Crystals of three elements: volume per atom and Fermi velocity

The table covers 12 crystals of three elements. Their volume per atom and Fermi velocity were obtained from calculations with optB86b-vdW in VASP.

```json
[
  {"crystal": "AlCu2Ag (P4mm)", "volume per atom (Å³)": 13.8, "mean Fermi velocity (×10⁵ m/s)": 11.101},
  {"crystal": "LiCd2Pt (Heusler)", "volume per atom (Å³)": 17.2, "mean Fermi velocity (×10⁵ m/s)": 10.257},
  {"crystal": "CuPdSn2 (P-3m1)", "volume per atom (Å³)": 19.5, "mean Fermi velocity (×10⁵ m/s)": 10.040},
  {"crystal": "YZrN2 (R-3m)", "volume per atom (Å³)": 13.0, "mean Fermi velocity (×10⁵ m/s)": 8.173},
  {"crystal": "AlMoN2 (P-3m1)", "volume per atom (Å³)": 9.2, "mean Fermi velocity (×10⁵ m/s)": 6.119},
  {"crystal": "MnCuSb (half-Heusler)", "volume per atom (Å³)": 18.3, "mean Fermi velocity (×10⁵ m/s)": 5.376},
  {"crystal": "TiCrN2 (P4/mmm)", "volume per atom (Å³)": 9.1, "mean Fermi velocity (×10⁵ m/s)": 5.145},
  {"crystal": "Nb2GaC (R-3m)", "volume per atom (Å³)": 14.5, "mean Fermi velocity (×10⁵ m/s)": 4.789},
  {"crystal": "Cd2TeSe (P-6m2)", "volume per atom (Å³)": 25.9, "mean Fermi velocity (×10⁵ m/s)": 3.936},
  {"crystal": "CdSiN2 (P-6m2)", "volume per atom (Å³)": 14.6, "mean Fermi velocity (×10⁵ m/s)": 3.745},
  {"crystal": "TiVCu2 (Pmm2)", "volume per atom (Å³)": 13.2, "mean Fermi velocity (×10⁵ m/s)": 3.370},
  {"crystal": "NbVC (P3m1)", "volume per atom (Å³)": 12.5, "mean Fermi velocity (×10⁵ m/s)": 2.309}
]
```

There is no clear relation between volume per atom and Fermi velocity in this table.